This table holds calculated values, not measured ones: the band gap, electron affinity and ionisation energy of 10 films with (001) faces, obtained with r2SCAN in VASP. All structures come from an earlier relaxation with PBE.

| crystal | crystal structure | film | band gap (eV) | electron affinity (eV) | ionisation energy (eV) |
|---|---|---|---|---|---|
| GeSnO4(001) | P2/c | 7.6 Å | 1.2 | 6.455 | 7.7 |
| GeO2(001) | P4_12_12 | 9.1 Å | 2.6 | 5.918 | 8.5 |
| SnSe2(001) | Fd-3m | 8.3 Å | 0.6 | 5.325 | 5.9 |
| SiO2(001) | P4_12_12 | 5.3 Å | 3.9 | 4.372 | 8.3 |
| ScN(001) | rock salt | 13.6 Å | 0.3 | 3.378 | 3.7 |
| HfO2(001) | I4_1/amd | 13.2 Å | 4.0 | 2.151 | 6.1 |
| PbF2(001) | Pnma | 15.7 Å | 4.9 | 1.941 | 6.8 |
| MgH2(001) | rutile | 12.0 Å | 4.0 | 1.732 | 5.7 |
| MgO(001) | rock salt | 12.7 Å | 4.2 | 1.250 | 5.5 |
| SrCO3(001) | Pnma | 12.7 Å | 4.4 | 0.351 | 4.8 |

On the whole, the electron affinity is smaller where the band gap is larger, though not in every case. The tendency does not hold for GeO2(001) and ScN(001). The band gap of GeO2(001) is 2.6 eV and that of ScN(001) is 0.3 eV, but the electron affinity of GeO2(001), 5.918 eV, is larger than the 3.378 eV of ScN(001). Of all the crystals here, PbF2(001) has the largest band gap (4.9 eV), while ScN(001) has the smallest (0.3 eV).